This table covers 9 crystals of space group Cm. For each, it gives the formation energy, density and volume per atom. We calculated them with AM05 in SIESTA.

| crystal | formation energy (eV/atom) | density (g/cm³) | volume per atom (Å³) |
|---|---|---|---|
| Bi3Sb | 0.01 | 9.10 | 34.17 |
| Bi3As | 0.01 | 9.21 | 31.64 |
| Bi3P | 0.09 | 9.05 | 30.19 |
| Mg3Zn3Te2Se4 | −0.76 | 4.38 | 26.53 |
| Al3Ga3Sb2As4 | −0.28 | 4.60 | 25.09 |
| MgSnS3 | −0.64 | 3.56 | 22.33 |
| Cu2AgTeS3Cl | −0.14 | 4.83 | 21.25 |
| HfNb2GeO8 | −2.56 | 5.59 | 13.98 |
| Zn2HgO3 | −1.00 | 7.77 | 13.52 |

In this table, the formation energy of Bi3P is the highest, at 0.09 eV/atom. That of HfNb2GeO8 is the lowest, at −2.56 eV/atom. In most cases, a higher formation energy comes with a larger volume per atom. Cu2AgTeS3Cl and Mg3Zn3Te2Se4 go against this trend. Cu2AgTeS3Cl has the higher formation energy of the two, −0.14 eV/atom against −0.76 eV/atom. Yet its volume per atom is smaller: 21.25 Å³ against 26.53 Å³. Among these crystals, 3 contain bismuth. Their mean formation energy is 0.04 eV/atom. For the rest it is −0.90 eV/atom. Calculations of this kind cannot tell whether each crystal can be made. Some of them are known only on paper.